For 8 crystals that contain lead, the table gives the band gaps as calculated in VASP 6.6.1 at the rSCAN level. Structure relaxation was done separately, with r2SCAN, before these runs. Mean atomic masses need no calculation of the kind above. They are read off the chemical formula.

| crystal | structure | mean atomic mass (u) | band gap (eV) |
|---|---|---|---|
| TiSnPb2O6 | P4/mmm | 67.7 | 2.167 |
| HfTiPb2O6 | P4/mmm | 73.7 | 1.986 |
| ZnSn2Pb3S6 | P4mm | 93.1 | 0.441 |
| BaPb3 | R-3m | 189.7 | 0.000 |
| SrPb3 | R-3m | 177.3 | 0.000 |
| GePb4C3 | P-4m2 | 117.2 | 0.000 |
| MgPbSeS | P4/mmm | 85.6 | 0.000 |
| ZrTi2Pb3O9 | Pm | 63.5 | 2.403 |

There is a tendency for the band gap to be smaller when the mean atomic mass is higher. ZnSn2Pb3S6 and MgPbSeS run counter to this tendency. The mean atomic mass of ZnSn2Pb3S6 (93.1 u) exceeds that of MgPbSeS (85.6 u), whereas the band gap of ZnSn2Pb3S6 (0.441 eV) is larger than that of MgPbSeS (0.000 eV). For the 3 entries that contain oxygen, the mean band gap comes to 2.185 eV. The other entries average 0.088 eV.